## Crystals of two elements compared by elastic constant C44, bulk modulus and elastic constant C13

Using MACE with MACE-MPA-0, we computed the elastic constant C44, bulk modulus and elastic constant C13 of 17 crystals of two elements. The table summarizes the results. The mean atomic mass is not a calculated result but follows from the formula.

| crystal | structure | C44 (GPa) | mean atomic mass (u) | bulk modulus (GPa) | C13 (GPa) |
|---|---|---|---|---|---|
| LaGa2 | P6/mmm | 51 | 92.8 | 62.7 | 34.42 |
| MgAg | R-3m | 24 | 66.1 | 56.3 | 33.42 |
| Ni5Pd3 | I4/mmm | 117 | 76.6 | 185.5 | 156.57 |
| AlSb | wurtzite | 22 | 74.4 | 51.5 | 30.78 |
| Fe4Pd | R-3m | 57 | 66.0 | 161.5 | 94.71 |
| CoNi2 | CdI2 type | 91 | 58.8 | 209.6 | 117.58 |
| Si3Ge | P3m1 | 42 | 39.2 | 81.4 | 33.64 |
| Mn3Si | P6_3/mmc | 29 | 48.2 | 154.0 | 82.11 |
| GaRu3 | P6_3/mmc | 67 | 93.2 | 247.8 | 192.59 |
| TiAl3 | I4/mmm | 96 | 32.2 | 126.5 | 64.46 |
| AgMo | R-3m | 34 | 101.9 | 149.5 | 82.83 |
| Ta5Co11 | P4mm | 107 | 97.1 | 210.7 | 179.85 |
| CoRu | NiAs type | 113 | 80.0 | 249.7 | 134.58 |
| CuIr2 | I4/mcm | 107 | 149.3 | 284.5 | 238.74 |
| Al4Sn | I4/mmm | 7 | 45.3 | 58.6 | 48.35 |
| ZrC | NiAs type | 130 | 51.6 | 228.7 | 122.12 |
| Ni3Pd | P-6m2 | 65 | 70.6 | 194.4 | 118.83 |

Of all entries, CuIr2 has the highest elastic constant C13, at 238.74 GPa, and AlSb the lowest, at 30.78 GPa. As the bulk modulus rises, the elastic constant C13 mostly rises too, though not in every case.

Compare CoNi2 and Ni5Pd3: CoNi2 has the higher bulk modulus, 209.6 GPa against 185.5 GPa, yet its elastic constant C13 of 117.58 GPa is lower than the 156.57 GPa found for Ni5Pd3. Another exception is Si3Ge. Compared with Al4Sn, it has a higher bulk modulus, 81.4 GPa against 58.6 GPa, yet an elastic constant C13 that is lower, 33.64 GPa against 48.35 GPa. Mean elastic constant C13: 47.86 GPa for the 3 crystals that contain aluminium, 115.86 GPa for the others.